Using CP2K with optB88-vdW, layer spacing and energy above the bulk were computed for 8 sheets that contain selenium, and these values make up the table below.

```
crystal	form	layer spacing (Å)	energy above the bulk (J/m²)
Al2SeS	3 layers	8.0583	0.3
ZrHfTe2Se2	2 layers	6.6549	0.4
TaPtTe2Se2	2 layers	6.6032	0.4
Zr2HfTiSe8	2 layers	6.2179	0.4
WSe2	2 layers	6.6867	0.4
TiSe2	2 layers	6.1695	0.4
HfTaSe2S2	2 layers	6.0677	0.5
PtSeS	3 layers	5.3051	0.5
```

The layer spacing ranges from 5.3051 Å for PtSeS up to 8.0583 Å for Al2SeS. Next, set layer spacing against energy above the bulk. On the whole, the crystals with a larger layer spacing are those with a lower energy above the bulk.